We calculated the density of states near the Fermi level and mean nearest-neighbour distance of 8 crystals of three elements with PBEsol, using the unnamed code. The values are collected below.

| crystal | DOS within 0.2 eV of the Fermi level (states/eV per atom) | mean nearest-neighbour distance (Å) |
|---|---|---|
| Ti3AlN4 (P3m1) | 0.61 | 1.9330 |
| TaNb3P4 (R-3m) | 0.71 | 2.5052 |
| GaAgO2 (I-42d) | 0.27 | 1.9740 |
| FeCo3Ge (Cmcm) | 0.71 | 2.3894 |
| TaMoC2 (R3m) | 0.61 | 2.0243 |
| ZnSn3O4 (Cmmm) | 0.26 | 2.2911 |
| Mn5FeSn2 (Amm2) | 0.80 | 2.4820 |
| TiMoSi4 (Amm2) | 0.63 | 2.4889 |

The highest density of states near the Fermi level in the table belongs to Mn5FeSn2 (0.80 states/eV per atom), the lowest to ZnSn3O4 (0.26 states/eV per atom). Sorting by mean nearest-neighbour distance roughly sorts by density of states near the Fermi level too: a larger mean nearest-neighbour distance mostly goes with a higher density of states near the Fermi level. The tendency does not hold for ZnSn3O4 and Ti3AlN4. With a mean nearest-neighbour distance of 2.2911 Å against 1.9330 Å, ZnSn3O4 still has a density of states near the Fermi level of 0.26 states/eV per atom, which is lower than the 0.61 states/eV per atom of Ti3AlN4.